# Outward shift of the neighbours and maximum shift of a host atom across a set of point defects in crystals that contain niobium

The values in this table were calculated, not taken from elsewhere: outward shift of the neighbours and maximum shift of a host atom for 15 point defects in crystals that contain niobium, from PET-MAD-S 1.6 runs in UPET.

| crystal | crystal structure | defect | mean outward shift of neighbours (Å) | max. shift of a host atom (Å) |
|---|---|---|---|---|
| Nb3W2C2N3 | P3m1 | W vacancy (site 1 of 2), cell of 39 atoms | 0.108 | 0.165 |
| TaNbN | P31m | Ta vacancy, cell of 26 atoms | 0.100 | 0.133 |
| HfTaNbC3 | Imm2 | C vacancy (site 3 of 3), cell of 29 atoms | 0.081 | 0.129 |
| TaNbC | P3m1 | Ta vacancy, cell of 26 atoms | 0.077 | 0.077 |
| Nb6BiSb | Pm-3 | Bi-on-Nb antisite, cell of 32 atoms | 0.068 | 0.151 |
| ZrNbN2 | P-3m1 | Zr vacancy, cell of 31 atoms | 0.068 | 0.082 |
| Zr3NbC4 | R-3m | Zr-on-Nb antisite, cell of 32 atoms | 0.044 | 0.044 |
| TiNbCN | C2/m | N-on-C antisite, cell of 32 atoms | 0.024 | 0.048 |
| NbW3 | P4/mmm | W vacancy (next to 8 W), cell of 31 atoms | 0.016 | 0.048 |
| Ti5Nb | P6/mmm | Nb-on-Ti antisite (11-fold site), cell of 36 atoms | 0.010 | 0.039 |
| Ti4TaNbRu6 | I4mm | Ta-on-Ti antisite (site 3 of 4), cell of 24 atoms | 0.005 | 0.023 |
| HfNbAlC | P-3m1 | Al vacancy, cell of 31 atoms | -0.004 | 0.032 |
| Ti2TaNbRu4 | R-3m | Ti-on-Nb antisite, cell of 32 atoms | -0.015 | 0.015 |
| Nb8CN7 | P-3m1 | N vacancy (site 2 of 3), cell of 31 atoms | -0.030 | 0.036 |
| TaNbP2 | Cm | Ta vacancy (site 3 of 3), cell of 35 atoms | -0.041 | 0.067 |

In terms of outward shift of the neighbours, the W vacancy in Nb3W2C2N3 was at the top with 0.108 Å and the Ta vacancy in TaNbP2 at the bottom with -0.041 Å. Crystals with a larger maximum shift of a host atom mostly had a larger outward shift of the neighbours as well. The Ta vacancy in TaNbP2 and the Nb-on-Ti antisite in Ti5Nb did not fit this. The maximum shift of a host atom of the Ta vacancy in TaNbP2 was larger (0.067 Å against 0.039 Å), but its outward shift of the neighbours was smaller, -0.041 Å against 0.010 Å.